Listed are 9 films that contain selenium with their ionisation energy and mean nearest-neighbour distance, as calculated by LDA in GPAW.

```
crystal          crystal structure    film  ionisation energy (eV)  mean nearest-neighbour distance (Å)
CdSe(10-10)               wurtzite   3.7 Å                    5.72                                2.529
InTlSe2(101)                I4/mcm   5.1 Å                    5.48                                2.693
Zn2CdSe3(11-20)               P3m1   4.0 Å                    5.92                                2.370
K2Se(111)             antifluorite  12.9 Å                    3.61                                3.217
TlSe(101)                   I4/mcm   5.2 Å                    4.75                                2.763
Pb3TeSeS(11-20)               P3m1   6.4 Å                    4.71                                2.741
Sc2GeTe3Se(010)               Imm2   5.7 Å                    4.80                                2.671
Pb2TeSe(11-20)                R-3m   4.4 Å                    4.92                                2.838
GaTlSe2(100)                I4/mcm  15.6 Å                    5.61                                2.607
```

On the whole, the mean nearest-neighbour distance is smaller where the ionisation energy is higher, although the tendency is not strict. One departure from this is found for Pb2TeSe(11-20) compared with Pb3TeSeS(11-20). The ionisation energy is higher for Pb2TeSe(11-20) (4.92 eV against 4.71 eV), but the mean nearest-neighbour distance is larger (2.838 Å against 2.741 Å).